Minimum direct gap, effective electron mass and effective hole mass of crystals that contain zinc

The minimum direct gap, effective electron mass and effective hole mass tabulated here were calculated for 11 crystals that contain zinc. The calculations used PBE+D3 and were run in SIESTA. Note on method: the structures were relaxed with PBEsol ahead of, and independently of, the calculations reported here. Of the quantities tabulated, only the mean atomic mass is obtained from the formula rather than calculated.

<table>
<tr><th>crystal</th><th>structure</th><th>minimum direct gap (eV)</th><th>mean atomic mass (u)</th><th>electron mass (mₑ)</th><th>hole mass (mₑ)</th></tr>
<tr><td>Li2ZnGeO4</td><td>C2/m</td><td>2.900</td><td>27.0</td><td>0.399</td><td>1.39</td></tr>
<tr><td>MgZn4S5</td><td>R3m</td><td>2.584</td><td>44.6</td><td>0.192</td><td>0.50</td></tr>
<tr><td>Zn5SeS4</td><td>R3m</td><td>1.966</td><td>53.4</td><td>0.168</td><td>0.42</td></tr>
<tr><td>MgZnO2</td><td>P3m1</td><td>1.766</td><td>30.4</td><td>0.268</td><td>1.06</td></tr>
<tr><td>ZnHgSnS4</td><td>I-4</td><td>1.513</td><td>73.3</td><td>0.211</td><td>0.39</td></tr>
<tr><td>ZnSnO3</td><td>R32</td><td>1.383</td><td>46.4</td><td>0.190</td><td>1.77</td></tr>
<tr><td>MgZn2Cd2Te5</td><td>Imm2</td><td>1.310</td><td>101.8</td><td>0.101</td><td>0.23</td></tr>
<tr><td>MgZn3HgS5</td><td>R3m</td><td>1.208</td><td>58.1</td><td>0.167</td><td>0.50</td></tr>
<tr><td>Zn4TeSeS2</td><td>P3m1</td><td>0.683</td><td>66.5</td><td>0.141</td><td>0.30</td></tr>
<tr><td>MgZn2CdO4</td><td>P3m1</td><td>0.637</td><td>41.4</td><td>0.182</td><td>0.75</td></tr>
<tr><td>MgZnHg2S4</td><td>P3m1</td><td>0.470</td><td>77.4</td><td>0.103</td><td>0.33</td></tr>
</table>

The effective electron mass ranges from 0.101 mₑ for MgZn2Cd2Te5 up to 0.399 mₑ for Li2ZnGeO4. There is a general tendency for the effective electron mass to be smaller where the mean atomic mass is higher, although the pattern is not strict. ZnHgSnS4 and Zn5SeS4 illustrate an exception: the mean atomic mass of ZnHgSnS4 (73.3 u) is higher than that of Zn5SeS4 (53.4 u), but the effective electron mass of ZnHgSnS4 (0.211 mₑ) is larger than that of Zn5SeS4 (0.168 mₑ). The 4 crystals that contain oxygen have a mean effective electron mass of 0.260 mₑ, against 0.155 mₑ for the rest.